SIESTA was used with LDA for all entries. The table holds bulk modulus, elastic constant C11 and effective electron mass. It covers 12 crystals that contain sulfur.

```
crystal            bulk modulus (GPa)  C11 (GPa)  electron mass (mₑ)
AlGaS3 (R32)                    103.1     175.97                 0.4
Ga2CS (P3m1)                     98.5     227.74                 0.4
Tl4SnS4 (P-43m)                  39.7      53.81                 0.4
MgS (rock salt)                  78.3     161.57                 0.3
Na2Li2SeS (R3m)                  35.6      55.65                 0.3
TaAu3S4 (P-43m)                  42.5      87.74                 0.3
ZnS (P6_3mc)                     85.3     135.83                 0.2
AlCd2AgS4 (I-42m)                74.2      91.58                 0.2
Zn3TeS2 (P3m1)                   79.8     126.10                 0.1
In2SeS (P-6m2)                   35.1      75.27                 0.1
In4Se3S (P3m1)                   34.4      72.14                 0.1
MgHg2S3 (P3m1)                   63.5      91.58                 0.1
```

The elastic constant C11 tends to follow the bulk modulus. Crystals whose bulk modulus is higher mostly have an elastic constant C11 that is higher. Tl4SnS4 and In2SeS break this trend. Tl4SnS4 has the higher bulk modulus of the two, 39.7 GPa against 35.1 GPa. Yet its elastic constant C11 is lower: 53.81 GPa against 75.27 GPa. Averages help here. The 3 crystals that contain selenium reach a mean elastic constant C11 of 67.69 GPa. The rest give a mean of 127.99 GPa.